In this example, Quantum ESPRESSO and WC were used to calculate the band gaps for 13 crystals of space group R3, and the results are collected in the table below. These calculations start from structures that had already been relaxed with r2SCAN. The mean atomic mass in the table is not a calculated result. It follows directly from the chemical formula. One caution: a calculation like this cannot show that all of these crystals can be made, and some of them exist only on paper.

```
crystal    mean atomic mass (u)  band gap (eV)
LaSc2AlO6                    35          4.325
Sc2AlGaO6                    28          4.319
Sc3GaO6                      30          4.264
Sc2AlInO6                    33          3.834
Y2GaInO6                     46          2.757
Sc2AlBiO6                    42          2.756
Li2TaBiO6                    50          1.665
Y2GaTlO6                     55          1.550
LaFeBi2O6                    71          1.227
FeRuSb2O6                    50          0.000
Ge4P7N                       43          0.000
Ge4P5N3                      41          0.000
FeRuBi2O6                    67          0.000
```

Next, compare band gap and mean atomic mass. In this table, a larger band gap usually goes along with a lower mean atomic mass. Exceptions do occur, such as Li2TaBiO6 compared with Ge4P5N3. With 1.665 eV against 0.000 eV, Li2TaBiO6 has the larger band gap, but its mean atomic mass (50 u) is higher than that of Ge4P5N3 (41 u).